# Transverse speed of sound and elastic constant C13 across crystals that contain tantalum

Below you'll find transverse speed of sound and elastic constant C13 for 6 crystals that contain tantalum. These are calculated values. I used LAMMPS with EAM. The mean atomic mass only depends on the formula. It isn't one of the calculated values.

| crystal | structure | mean atomic mass (u) | transverse speed of sound (km/s) | C13 (GPa) |
|---|---|---|---|---|
| Ta2Pt | I4/mcm | 186 | 1.9 | 147 |
| ZrTa | R-3m | 136 | 1.5 | 74 |
| Ta3WMo3 | R3m | 145 | 2.6 | 160 |
| Ta7Ni6 | R-3m | 125 | 1.7 | 97 |
| Ta5W4Mo | P4/mmm | 174 | 2.4 | 184 |
| Ta8W | I4/mmm | 181 | 2.1 | 165 |

Crystals with a higher elastic constant C13 mostly have a higher transverse speed of sound as well. It's a tendency, not a rule. The trend breaks for Ta5W4Mo and Ta3WMo3. Their elastic constants C13 are 184 GPa and 160 GPa, their transverse speeds of sound 2.4 km/s and 2.6 km/s. So Ta5W4Mo has the higher elastic constant C13 but a lower transverse speed of sound. The elastic constant C13 ranges from 74 GPa for ZrTa to 184 GPa for Ta5W4Mo.